# Properties of crystals that contain terbium: volume per atom and formation energy

Calculations with PBE in VASP supplied the volume per atom and formation energy shown below for 13 crystals that contain terbium. Mean atomic masses are derived from the formulae, not from the calculations.

```
crystal,mean atomic mass (u),volume per atom (Å³),formation energy (eV/atom)
TbFe3Ni6P5 (P6_3/mmc),55.57,12.67,-0.641
Tb2FeC4 (Ibam),60.25,13.11,-0.288
TbY3Co4Si4 (P4mm),64.48,17.54,-0.755
TbV6Ge6 (P6/mmm),69.26,15.62,-0.437
Tb2Ni6Ge5 (I4/mmm),79.47,15.61,-0.554
Ca6TbFe4Sb13 (P4/m),91.90,24.62,-0.484
TbFe4Sb8 (I4/mmm),104.34,22.16,0.221
Tb2InCo2 (P4/mbm),110.11,20.08,-0.279
Tb4MgNi (F-43m),119.79,26.46,-0.204
Tb4ZnNi (F-43m),126.63,24.71,-0.274
TbEr2Fe (Pnma),137.32,24.86,-0.023
Pr4Tb5Fe4Hg5 (P4/mmm),143.59,24.68,-0.152
TbMnHg3 (Pm-3m),163.13,22.66,-0.153
```

A higher formation energy generally goes with a higher mean atomic mass in this table, with some exceptions. The tendency does not hold for Tb2FeC4 and Tb2Ni6Ge5. With a formation energy of −0.288 eV/atom, Tb2FeC4 exceeds Tb2Ni6Ge5 (−0.554 eV/atom), while its mean atomic mass of 60.25 u is lower than the 79.47 u of Tb2Ni6Ge5. TbFe4Sb8 and Tb4ZnNi also depart from the tendency: TbFe4Sb8 has the higher formation energy (0.221 eV/atom against −0.274 eV/atom), yet its mean atomic mass of 104.34 u is lower than the 126.63 u of Tb4ZnNi.

Whether every one of these crystals can actually be made is not shown by such calculations. Some are known only on paper.